For 7 crystals that contain phosphorus, the table lists formation energy and elastic constant C12. These are calculated values, obtained with r2SCAN in GPAW 26.7.0.

| crystal | formation energy (eV/atom) | C12 (GPa) |
|---|---|---|
| BP (zinc blende) | -0.4795 | 74 |
| AlP (wurtzite) | -0.7505 | 62 |
| ZrCoP (half-Heusler) | -1.0159 | 109 |
| ZnBeGeSnP4 (I-4) | -0.2834 | 56 |
| MgGeP2 (I-42d) | -0.4066 | 51 |
| CdGeP2 (I-42d) | -0.1732 | 55 |
| Al4As3P (P-43m) | -0.6605 | 59 |

Broadly, the higher the formation energy, the lower the elastic constant C12, though the rule is not strict. There are exceptions, such as BP compared with AlP. The formation energy is higher for BP, at -0.4795 eV/atom rather than -0.7505 eV/atom, and yet the elastic constant C12 is higher, at 74 GPa rather than 62 GPa. Split the table into the 3 crystals that contain germanium and the rest, and the mean formation energy is -0.2877 eV/atom in the first group and -0.7266 eV/atom in the second. CdGeP2 has the highest formation energy in the table, at -0.1732 eV/atom, and ZrCoP the lowest, at -1.0159 eV/atom.